### Calculated values of ionisation energy and electron affinity across films that contain nitrogen

Using VASP at the r2SCAN level, we calculated the ionisation energy and electron affinity of 11 films that contain nitrogen. The results are tabulated below.

\begin{tabular}{lrrrr}
\hline
crystal & crystal structure & film & ionisation energy (eV) & electron affinity (eV) \\
\hline
AlN(110) & zinc blende & 4.6 Å & 5.319 & 3.24 \\
Al5GaN6(10-10) & P31m & 14.1 Å & 6.017 & 2.52 \\
AlGa3PN3(010) & Cm & 6.7 Å & 5.550 & 3.53 \\
ScAl3N4(11-20) & P3m1 & 4.8 Å & 4.875 & 2.54 \\
YScInN3(010) & Imm2 & 7.1 Å & 3.946 & 2.35 \\
AlBPN(11-20) & P3m1 & 4.7 Å & 5.561 & 3.81 \\
AlGa4InN6(010) & Cm & 14.7 Å & 6.207 & 4.11 \\
AlGa5N6(10-10) & P31m & 4.8 Å & 5.734 & 4.01 \\
Ca2BrN(11-20) & R-3m & 7.3 Å & 3.111 & 1.56 \\
TaNO(001) & P2\_1/c & 7.7 Å & 7.114 & 4.86 \\
Mg3BN3(110) & P4/mmm & 8.7 Å & 3.884 & 2.94 \\
\hline
\end{tabular}

As a rule, though not in every case, the electron affinity is larger where the ionisation energy is higher. Al5GaN6(10-10) and AlN(110) go against this tendency. Al5GaN6(10-10) has the higher ionisation energy (6.017 eV against 5.319 eV), yet its electron affinity is smaller (2.52 eV against 3.24 eV). The largest electron affinity in the table belongs to TaNO(001), at 4.86 eV, and the smallest to Ca2BrN(11-20), at 1.56 eV.